Degrees of spin polarisation near the Fermi level of crystals of three elements

For 6 crystals of three elements, the table gives degrees of spin polarisation near the Fermi level as calculated with AM05 in Quantum ESPRESSO 7.5. These calculations use structures previously relaxed with PBEsol. The mean atomic mass needs no calculation beyond the formula.

```
crystal  structure  degree of spin polarisation (%)  mean atomic mass (u)
MgCoO2      P4/mmm                               74                 28.81
BeCo3O4      I-42m                               57                 31.23
CrCo2Si    Heusler                               92                 49.49
BiFeO3         R3c                               58                 62.56
AlRhRu        Pmmm                                2                 76.99
V2TeSe       P-6m2                               36                 77.11
```

Of all entries, CrCo2Si has the highest degree of spin polarisation near the Fermi level (92 %) and AlRhRu the lowest (2 %). In most cases, the crystals with the higher mean atomic mass have the lower degree of spin polarisation near the Fermi level.

Compare CrCo2Si with MgCoO2: mean atomic mass 49.49 u against 28.81 u, degree of spin polarisation near the Fermi level 92 % against 74 %. The mean atomic mass of CrCo2Si is higher, and still its degree of spin polarisation near the Fermi level is higher. Averaged over the 3 crystals that contain cobalt, the degree of spin polarisation near the Fermi level is 74 %, against 32 % for the others.